**A comparison of effective hole mass and band gap across crystals of space group Cm**

The table below collects the effective hole mass and band gap of 13 crystals of space group Cm, all of which were calculated with r2SCAN in GPAW.

```
crystal       hole mass (mₑ)  band gap (eV)
NaLiY2Te4                0.3            1.2
Zn2Cd3Se2S3              0.3            1.5
Zn3CdTeSe2S              0.3            1.3
AlInSe3                  0.8            1.1
Si4Ge5Sn                 0.1            0.5
TaNbAl2O8                2.8            4.1
Si3Ge11                  0.1            0.7
Mg2Cd6Se5S3              0.4            1.5
Cd6HgTe6Se               0.2            0.8
ZnCd9Hg2S12              0.4            1.3
CdCu2SiTe3Se             0.2            0.7
AlInBAs3                 0.2            0.6
MnCdTe2                  0.4            1.7
```

- The largest band gap in the table is found for TaNbAl2O8, namely 4.1 eV, and the smallest for Si4Ge5Sn, namely 0.5 eV.
- In most cases, a crystal whose band gap is larger than that of another also has the larger effective hole mass of the two, though some pairs depart from this pattern.
- Zn2Cd3Se2S3 runs against this tendency: its band gap of 1.5 eV is larger than that of AlInSe3 (1.1 eV), yet its effective hole mass, 0.3 mₑ, is smaller than the 0.8 mₑ found for AlInSe3.
- The 3 crystals that contain silicon have a mean band gap of 0.6 eV, while the remaining ones have a mean of 1.5 eV.